**Survey of band gap and effective electron mass in crystals that contain tellurium**

This table collects the band gap and effective electron mass of 12 crystals that contain tellurium. The values come from PBEsol calculations carried out in FLEUR MaX-R8.1. Prior to the calculations, each structure was relaxed using PBE. Mean atomic mass is determined by the formula and was not calculated.

```
crystal            mean atomic mass (u)  band gap (eV)  electron mass (mₑ)
Cd2TeS (P-4m2)                    96.12           0.34               0.051
LiInTe2 (I4/mcm)                  94.24           0.41               0.211
CdTe (wurtzite)                  120.00           0.51               0.047
NaCuTe (P4/nmm)                   71.38           0.52               0.083
ZnCdTe2 (R3m)                    108.25           0.53               0.054
Zn2CdTe3 (P3m1)                  104.33           0.61               0.058
PbTe (rock salt)                 167.40           0.76               0.128
KInTe2 (I4/mcm)                  102.28           0.96               0.287
RbInTe2 (I4/mcm)                 113.87           1.08               0.316
CsNaTe (P4/nmm)                   94.50           1.16               0.265
CsRbTeBr6 (F-43m)                 91.71           2.08               0.471
CsKTeCl6 (F-43m)                  56.92           2.61               0.673
```

The largest effective electron mass in the table belongs to CsKTeCl6 (0.673 mₑ), the smallest to CdTe (0.047 mₑ). Crystals with a larger band gap tend to have a larger effective electron mass as well.

The trend does not hold for ZnCdTe2 against LiInTe2. Although ZnCdTe2 has a larger band gap, 0.53 eV compared with 0.41 eV, its effective electron mass of 0.054 mₑ is smaller than the 0.211 mₑ of LiInTe2. Crystals that contain caesium, 3 in number, show a mean effective electron mass of 0.470 mₑ, while the others show 0.137 mₑ. With PBEsol, calculated band gaps tend to fall below the measured values.